**Computed density of states near the Fermi level and Fermi velocity for a set of crystals of space group I4mm that contain silver**

Table 1 gives calculated values of density of states near the Fermi level and Fermi velocity for 6 crystals of space group I4mm that contain silver. The calculations used PBEsol and were run in Quantum ESPRESSO 7.5. Unlike the other columns, the mean atomic mass comes from the formula alone.

| crystal | DOS within 0.2 eV of the Fermi level (states/eV per atom) | mean Fermi velocity (×10⁵ m/s) | mean atomic mass (u) |
|---|---|---|---|
| HfTiAg | 0.497 | 4.1 | 111.41 |
| CuAgSn | 0.281 | 10.5 | 96.71 |
| InCuAg | 0.249 | 11.8 | 95.41 |
| CuAgRu | 0.889 | 3.9 | 90.83 |
| GaCuAg | 0.241 | 11.3 | 80.38 |
| AlCuAg | 0.223 | 11.1 | 66.13 |

The data show a tendency for the Fermi velocity and the density of states near the Fermi level to move in opposite directions. A crystal with a higher Fermi velocity mostly has a lower density of states near the Fermi level. A counterexample is found in InCuAg and AlCuAg. With 11.8 ×10⁵ m/s against 11.1 ×10⁵ m/s, InCuAg has the higher Fermi velocity. With 0.249 states/eV per atom against 0.223 states/eV per atom, its density of states near the Fermi level is still higher than that of AlCuAg. The series AlCuAg 11.1 ×10⁵ m/s, GaCuAg 11.3 ×10⁵ m/s, InCuAg 11.8 ×10⁵ m/s differs only in one element, taken from successive rows of one group. Along it, the Fermi velocity increases at each step.